This table holds calculated mean nearest-neighbour distance, transverse speed of sound and minimum optical phonon frequency for 10 crystals of space group Cc. The calculations used PET-OMat-S as implemented in UPET.

| crystal | mean nearest-neighbour distance (Å) | transverse speed of sound (km/s) | min. optical phonon at Γ (cm⁻¹) |
|---|---|---|---|
| Si3GeC2 | 1.988 | 5.5 | 143.94 |
| Li2VO3 | 1.938 | 4.7 | 156.68 |
| Nb3AsP2 | 2.552 | 3.8 | 129.69 |
| MgMnZnN3 | 1.864 | 3.5 | 116.03 |
| RuWN2 | 2.046 | 2.6 | 82.63 |
| NbAlBi | 2.828 | 2.2 | 44.76 |
| NbGaBi | 2.827 | 2.1 | 47.29 |
| NbInBi | 2.916 | 2.0 | 44.13 |
| InAgSeS | 2.554 | 1.7 | 32.59 |
| Au2SiS3 | 2.217 | 1.5 | 20.37 |

For Si3GeC2 the transverse speed of sound is 5.5 km/s, the highest transverse speed of sound listed. For Au2SiS3 it is 1.5 km/s, the lowest transverse speed of sound listed. Where the transverse speed of sound is higher, the minimum optical phonon frequency is usually higher too. One case against the trend: for Si3GeC2 the transverse speed of sound is 5.5 km/s and the minimum optical phonon frequency is 143.94 cm⁻¹, for Li2VO3 the transverse speed of sound is 4.7 km/s and the minimum optical phonon frequency is 156.68 cm⁻¹. The higher transverse speed of sound here comes with the lower minimum optical phonon frequency.